**Crystals that contain aluminium: formation energy and effective electron mass**

For 7 crystals that contain aluminium, the formation energy and effective electron mass were computed at the r2SCAN level with GPAW 26.7.0. The table gives the results.

```
crystal,structure,formation energy (eV/atom),electron mass (mₑ)
Sc2AlInSi4O14,C2,-3.06,1.00
AlIn5WO12,P1,-2.09,0.30
YAlP2,P3m1,-0.89,0.57
Al2InAsP2,Imm2,-0.60,0.34
Al5In3As4P4,P1,-0.56,0.35
Al2CuAgTe4,P1,-0.38,0.14
AlIn2SbP2,Imm2,-0.35,0.10
```

No crystal in the table exceeds the effective electron mass of Sc2AlInSi4O14, and none falls below that of AlIn2SbP2. In most pairs of crystals, the one with the higher formation energy has the smaller effective electron mass. Al5In3As4P4 and AlIn5WO12 go against this tendency. Al5In3As4P4 has the higher formation energy (-0.56 eV/atom against -2.09 eV/atom), yet its effective electron mass, 0.35 mₑ, is larger than that of AlIn5WO12, 0.30 mₑ.